Crystals of the CdI2 type, calculated density of states near the Fermi level and maximum atomic spin moment

For 8 crystals of the CdI2 type we have calculated the density of states near the Fermi level and maximum atomic spin moment with PBE, and the runs were done in SIESTA 5.4.2. The results are tabulated below. Unlike the other columns, the mean atomic mass is not a computed quantity but follows from the formula.

```
crystal  mean atomic mass (u)  DOS within 0.2 eV of the Fermi level (states/eV per atom)  max. spin moment of an atom (μB)
Mg2Co                   35.85                                                      0.676                              1.34
Al2Co                   37.63                                                      0.601                              0.61
MnFe2                   55.54                                                      1.203                              2.15
FeCo2                   57.90                                                      0.965                              2.55
CoCu2                   62.01                                                      0.766                              1.59
Co2Ru                   72.98                                                      1.463                              1.55
Fe2Pt                  102.26                                                      1.034                              2.86
NiIr2                  147.71                                                      1.348                              0.29
```

Mean atomic mass and density of states near the Fermi level broadly go together here: a higher mean atomic mass usually comes with a higher density of states near the Fermi level. CoCu2 goes against this: its mean atomic mass is higher than that of MnFe2 (62.01 u against 55.54 u), yet its density of states near the Fermi level is lower (0.766 states/eV per atom against 1.203 states/eV per atom).